Crystals of three elements: density of states near the Fermi level and net spin moment per atom

The following table gives density of states near the Fermi level and net spin moment per atom for 13 crystals of three elements. Each value is a calculated one. The method is LDA (VWN), and the program is FLEUR. The crystal structures had been relaxed with PBEsol before these calculations.

```
crystal    structure  DOS within 0.2 eV of the Fermi level (states/eV per atom)  net moment per atom (μB)
SmCdPd         P-62m                                                      5.066                       2.0
CeCdPd         P-62m                                                      2.759                       0.2
NiAgIr6        P-6m2                                                      1.961                       0.0
NiAgRh6        P-6m2                                                      1.853                       0.4
Fe6NiAg        P-6m2                                                      1.583                       1.2
CoNi2Pd        F-43m                                                      1.498                       0.8
Mn3NiN         Pm-3m                                                      1.330                       0.0
Co2NiRu2         R3m                                                      1.324                       0.7
MnCo2Ni5        Cmmm                                                      1.302                       1.1
Fe2Ni3Pd3         Pm                                                      1.084                       1.0
CoNiCu2           Cm                                                      0.967                       0.5
FeCo2Pd         Pmm2                                                      0.961                       1.6
Mn3Cu3Sn2       P4mm                                                      0.739                       0.9
```

CoNiCu2 and FeCo2Pd have nearly the same density of states near the Fermi level, 0.967 states/eV per atom and 0.961 states/eV per atom. Their net spin moment per atom differs clearly: 0.5 μB against 1.6 μB. We find no clear link between the density of states near the Fermi level and the net spin moment per atom here. Among these crystals, 3 contain iron. Their mean net spin moment per atom is 1.3 μB. For the rest it is 0.7 μB.